The Young's modulus, minimum optical phonon frequency, Poisson's ratio and transverse speed of sound of 18 crystals of four elements were calculated with MACE-MPA-0, using MACE 0.3.16, and are given in the table.

| crystal | structure | Young's modulus (GPa) | min. optical phonon at Γ (cm⁻¹) | Poisson's ratio | transverse speed of sound (km/s) |
|---|---|---|---|---|---|
| ZnSiBiSb | I2_12_12_1 | 40.9 | 38 | 0.355 | 1.60 |
| BeCdSeS | P3m1 | 60.6 | 90 | 0.325 | 2.25 |
| ZnAlGaSe4 | I-4 | 60.6 | 75 | 0.257 | 2.31 |
| Mn2In8NiCu | P422 | 65.3 | 41 | 0.308 | 1.79 |
| Al3In2As4N | Cm | 77.4 | 57 | 0.326 | 2.52 |
| Co2PtRuSi8 | P4/mmm | 97.2 | 68 | 0.402 | 2.36 |
| InCoNi2Sb | P3m1 | 134.5 | 70 | 0.310 | 2.43 |
| Zr3Hf2Pb5O15 | R3m | 142.7 | -40 | 0.307 | 2.55 |
| CoPd5Si2Ge | Pm | 146.0 | 75 | 0.354 | 2.40 |
| YScIn2O6 | P-3m1 | 147.0 | -108 | 0.338 | 3.17 |
| TaNbRu3W | P4mm | 192.8 | 51 | 0.343 | 2.32 |
| Al3CoNiIr | P3m1 | 204.7 | 139 | 0.324 | 3.00 |
| Ti5AlRuC3 | R3m | 222.3 | 64 | 0.286 | 4.05 |
| BaSrHf2O6 | Fm-3m | 246.1 | -118 | 0.247 | 3.57 |
| TaRuWMo | F-43m | 256.1 | 125 | 0.355 | 2.54 |
| Sc3AlGaN5 | Cm | 286.6 | 111 | 0.256 | 4.91 |
| Ti2NbCN2 | P3m1 | 406.6 | 121 | 0.257 | 5.10 |
| VCrMo2N4 | P-6m2 | 474.1 | 106 | 0.293 | 4.84 |

A higher Young's modulus generally goes with a higher transverse speed of sound here, though not in every case. One exception: the Young's modulus of TaNbRu3W is higher than that of Al3In2As4N, 192.8 GPa against 77.4 GPa, yet its transverse speed of sound, 2.32 km/s, is lower than 2.52 km/s. The same holds for TaRuWMo and YScIn2O6, with 256.1 GPa and 147.0 GPa for Young's modulus, and 2.54 km/s and 3.17 km/s for transverse speed of sound. So TaRuWMo combines the higher Young's modulus with the lower transverse speed of sound. The 4 crystals that contain nitrogen have a mean Young's modulus of 311.2 GPa, the rest 144.1 GPa. Young's modulus is highest for VCrMo2N4 (474.1 GPa) and lowest for ZnSiBiSb (40.9 GPa). Phonon frequencies below zero denote imaginary modes and show that this form of the structure is unstable.